### Calculated Young's modulus, longitudinal speed of sound and transverse speed of sound of crystals of three elements

Using SevenNet, the Young's modulus, longitudinal speed of sound and transverse speed of sound were calculated at the SevenNet-l3i5 level for 11 crystals of three elements, and the values are summarised in the following table.

```
crystal	structure	Young's modulus (GPa)	longitudinal speed of sound (km/s)	transverse speed of sound (km/s)
TiVC2	Fd-3m	392.9	9.407	5.4
Zr2HfN3	P-3m1	318.7	6.687	3.7
Mg3ZnO4	P4/mmm	222.9	7.891	4.6
AlB3P4	P-43m	222.1	10.110	5.4
Co6NiPd	Pmm2	196.4	5.526	2.8
NbGa2W5	P-4m2	191.0	4.726	2.2
Co2NiAg	I4/mmm	174.6	5.365	2.6
NaInO	P4/mmm	80.6	4.045	2.6
SrCaH4	Pmn2_1	61.1	5.250	3.0
Zn5HgTe6	P3m1	46.1	3.355	1.7
CdCuO2	R3m	41.7	4.516	1.6
```

In general, the transverse speed of sound tends to be higher where the longitudinal speed of sound is higher. This tendency is not without exceptions. NbGa2W5 has a higher longitudinal speed of sound than NaInO (4.726 km/s against 4.045 km/s), yet its transverse speed of sound is lower (2.2 km/s against 2.6 km/s).